Minimum optical phonon frequency, formation energy, longitudinal speed of sound and Young's modulus of crystals of space group Pm

The table lists the minimum optical phonon frequency, formation energy, longitudinal speed of sound and Young's modulus of 10 crystals of space group Pm, calculated with SevenNet-0 in SevenNet.

| crystal | min. optical phonon at Γ (cm⁻¹) | formation energy (eV/atom) | longitudinal speed of sound (km/s) | Young's modulus (GPa) |
|---|---|---|---|---|
| PtIrSiGe | 30.73 | −0.591 | 3.7 | 78 |
| VNiSiGe | 89.51 | −0.336 | 6.0 | 128 |
| NiAg2Sn | 42.36 | 0.020 | 3.1 | 29 |
| HfCo2PtSi4 | 64.04 | −0.550 | 4.9 | 118 |
| CoNi2PtSi4 | 89.99 | −0.564 | 5.4 | 129 |
| BaTiSO2 | 59.17 | −2.600 | 4.7 | 73 |
| Ni3PdGe4 | 64.27 | −0.339 | 4.5 | 78 |
| Pt3IrSi3Ge | 14.72 | −0.641 | 3.9 | 76 |
| GdY3Ti4O12 | 71.53 | −3.248 | 6.5 | 155 |
| Ti2PdRuGe4 | 78.68 | −0.510 | 4.9 | 92 |

Sorted by Young's modulus, the crystals fall roughly into the same order by longitudinal speed of sound. A higher Young's modulus usually comes with a higher longitudinal speed of sound. The tendency does not hold for PtIrSiGe and BaTiSO2. The Young's modulus of PtIrSiGe, 78 GPa, is higher than that of BaTiSO2, 73 GPa, but its longitudinal speed of sound, 3.7 km/s, is lower than the 4.7 km/s of BaTiSO2. The longitudinal speed of sound ranges from 3.1 km/s for NiAg2Sn to 6.5 km/s for GdY3Ti4O12.